### Calculated entropy at 298 K, longitudinal speed of sound and Young's modulus of crystals of four elements

All entropy at 298 K, longitudinal speed of sound and Young's modulus values in the following table come from PET-OMAD-S calculations in UPET. The table covers 8 crystals of four elements.

```
crystal,structure,entropy at 298 K (J/(K·mol of atoms)),longitudinal speed of sound (km/s),Young's modulus (GPa)
AlInCu2Te4,I-4,41.0,3.719,54.15
CsRb3Pd2C4,Cm,37.1,3.527,35.07
Ga3SbAsP,Cm,33.2,4.654,93.74
HfTiNi2Sn2,P-4m2,31.7,4.905,175.83
Sc2GaCu3O6,C2/m,21.9,6.465,133.60
ScGa2Cu3O6,C2/m,21.8,6.299,144.81
AlGa2Cu3O6,C2/m,20.0,6.481,163.42
Sc2GaInN4,R-3m,19.3,7.122,230.37
```

The highest Young's modulus in the table belongs to Sc2GaInN4 (230.37 GPa), the lowest to CsRb3Pd2C4 (35.07 GPa). Crystals with a higher longitudinal speed of sound mostly have a higher Young's modulus as well.

There are exceptions, such as Sc2GaCu3O6 and HfTiNi2Sn2: Sc2GaCu3O6 has the higher longitudinal speed of sound (6.465 km/s against 4.905 km/s), yet its Young's modulus is lower (133.60 GPa against 175.83 GPa). Among the 3 crystals that contain scandium, the Young's modulus averages 169.59 GPa. The remaining crystals average 104.44 GPa.

These results do not show that every crystal here can be made, and a few exist only on paper.